## Computed minimum direct gaps for crystals of three elements

The table lists the minimum direct gaps of 15 crystals of three elements, calculated with r2SCAN in GPAW. These calculations start from structures relaxed with PBEsol. The mean atomic mass requires no calculation, as the formula determines it.

```json
[
  {"crystal": "Si3CO8 (C2)", "mean atomic mass (u)": 18.7, "minimum direct gap (eV)": 6.70},
  {"crystal": "NaAlS2 (I4_1/amd)", "mean atomic mass (u)": 28.5, "minimum direct gap (eV)": 3.16},
  {"crystal": "AlGaO3 (C2/m)", "mean atomic mass (u)": 28.9, "minimum direct gap (eV)": 4.33},
  {"crystal": "K2NaCl3 (P-3m1)", "mean atomic mass (u)": 34.6, "minimum direct gap (eV)": 5.84},
  {"crystal": "AlAgO2 (P6_3/mmc)", "mean atomic mass (u)": 41.7, "minimum direct gap (eV)": 3.16},
  {"crystal": "AlAgS2 (I-42d)", "mean atomic mass (u)": 49.7, "minimum direct gap (eV)": 2.46},
  {"crystal": "TaSbO5 (Pm)", "mean atomic mass (u)": 54.7, "minimum direct gap (eV)": 2.67},
  {"crystal": "Al5Ga2As7 (C2)", "mean atomic mass (u)": 57.1, "minimum direct gap (eV)": 2.10},
  {"crystal": "LuYO3 (I4/mcm)", "mean atomic mass (u)": 62.4, "minimum direct gap (eV)": 2.22},
  {"crystal": "K2SeBr6 (Fm-3m)", "mean atomic mass (u)": 70.7, "minimum direct gap (eV)": 2.22},
  {"crystal": "ZnHgS2 (P3m1)", "mean atomic mass (u)": 82.5, "minimum direct gap (eV)": 0.93},
  {"crystal": "CeTeO (half-Heusler)", "mean atomic mass (u)": 94.6, "minimum direct gap (eV)": 0.92},
  {"crystal": "Cd2TeSe (P-4m2)", "mean atomic mass (u)": 107.8, "minimum direct gap (eV)": 0.97},
  {"crystal": "CdPbSe2 (R-3m)", "mean atomic mass (u)": 119.4, "minimum direct gap (eV)": 1.11},
  {"crystal": "Pb3Te2Se (P-6m2)", "mean atomic mass (u)": 159.3, "minimum direct gap (eV)": 0.88}
]
```

A larger minimum direct gap mostly goes with a lower mean atomic mass. Compared with NaAlS2, K2NaCl3 has a larger minimum direct gap, 5.84 eV against 3.16 eV, and nevertheless a higher mean atomic mass, 34.6 u against 28.5 u.

The largest minimum direct gap belongs to Si3CO8 (6.70 eV), the smallest to Pb3Te2Se (0.88 eV). For the 3 crystals that contain tellurium, the minimum direct gap averages 0.92 eV, compared with 3.08 eV for the rest.